**Point defects in crystals that contain indium: change in volume per atom and distance to the site's neighbours**

For this part of the report we calculated the change in volume per atom and distance to the site's neighbours of 17 point defects in crystals that contain indium using CHGNet 0.3.0 in the chgnet package, and the results are collected in the table.

| crystal | crystal structure | defect | change in volume (%) | mean distance to neighbours (Å) |
|---|---|---|---|---|
| AlInSbP | P3m1 | 25% Mg | -0.748 | 2.77 |
| GaInSbAs | P3m1 | 25% Sn | 0.842 | 2.73 |
| GaInAs2 | P3m1 | Se-doped, cell of 36 atoms | 0.235 | 2.72 |
| In3SbP2 | P3m1 | Ge-doped, cell of 24 atoms | -1.713 | 2.67 |
| YSc2In2N5 | Immm | 4% Si | 3.140 | 2.56 |
| In5As2P3 | Cm | 16.7% Si | -0.638 | 2.54 |
| Al2GaIn2P5 | Cm | Mg-doped, cell of 30 atoms | -0.155 | 2.52 |
| GaInAsN | Pmm2 | 25% Si, −2% biaxial strain in the (100) plane | 0.493 | 2.45 |
| AlGa2In2P5 | R3m | Zn-doped, cell of 30 atoms | 0.183 | 2.41 |
| AlIn3P3N | Amm2 | 25% Ge | 0.403 | 2.37 |
| InN | wurtzite | 5.56% Cd | 0.163 | 2.26 |
| MgAlInO4 | R3m | Au-doped, cell of 28 atoms | 3.061 | 2.24 |
| Sc3AlInN5 | Cm | Hf-doped, cell of 30 atoms | 1.023 | 2.22 |
| Al2InN3 | P3m1 | 6.25% Pb | 2.368 | 2.19 |
| Sc5In2N7 | R-3m | 6.67% Ti | -0.699 | 2.17 |
| YAl2InN4 | P3m1 | Ge-doped, +3% biaxial strain in the (0001) plane, cell of 32 atoms | 0.135 | 1.99 |
| Al3Ga2InN6 | P3m1 | C-doped, cell of 36 atoms | 0.536 | 1.97 |

The largest distance to the site's neighbours we found belongs to AlInSbP with 25% Mg, at 2.77 Å. The smallest belongs to C-doped Al3Ga2InN6, at 1.97 Å. Knowing the distance to the site's neighbours of a crystal in this table does not tell us much about its change in volume per atom.

Au-doped MgAlInO4 and Hf-doped Sc3AlInN5 have nearly the same distance to the site's neighbours (2.24 Å and 2.22 Å), but their changes in volume per atom are clearly different (3.061 % and 1.023 %). We split the table into the 3 crystals that contain antimony and the others. The mean distance to the site's neighbours is 2.72 Å for the first group and 2.33 Å for the second.